For 12 crystals that contain lithium, volume per atom, maximum zone-centre phonon frequency without LO shift, Young's modulus and Debye temperature were calculated with SevenNet-0, using SevenNet. The results are tabulated below.

```
crystal      structure  volume per atom (Å³)  max. phonon at Γ, no LO shift (cm⁻¹)  Young's modulus (GPa)  elastic Debye temperature (K)
Li3AsO4         I4/mmm                 8.826                                719.56                  174.0                          703.9
LiZnPO4           Pnma                10.530                               1074.80                   91.7                          459.9
CaLi2MgP2O8        P-3                10.744                               1072.32                  101.3                          546.2
Li4HgGeO4         C2/m                11.265                                682.86                   95.2                          390.2
LiScO2            Pnma                12.025                                653.29                  104.9                          541.6
LiAgO           P4/mmm                12.310                                531.75                   92.3                          353.9
Li4NiF7          F-43m                12.607                                544.51                   30.9                          311.1
LiMg2Cd3O8         R3m                13.157                                509.64                   66.0                          322.5
Li2ZnGe           Cmcm                17.015                                340.52                   46.8                          287.3
Li2Ga2TeO3          C2                17.969                                597.76                   42.8                          261.6
Li3LaBiP          P3m1                21.263                                352.15                   55.5                          242.9
Li2ZnSnS4          I-4                21.869                                320.19                   43.8                          277.5
```

The highest maximum zone-centre phonon frequency without LO shift in the table belongs to LiZnPO4 (1074.80 cm⁻¹), the lowest to Li2ZnSnS4 (320.19 cm⁻¹). Maximum zone-centre phonon frequency without LO shift and volume per atom tend to move in opposite directions: where maximum zone-centre phonon frequency without LO shift is higher, volume per atom is usually smaller. Li2Ga2TeO3 and LiAgO go against this tendency. Li2Ga2TeO3 has the higher maximum zone-centre phonon frequency without LO shift (597.76 cm⁻¹ against 531.75 cm⁻¹), yet its volume per atom is larger: 17.969 Å³ against 12.310 Å³.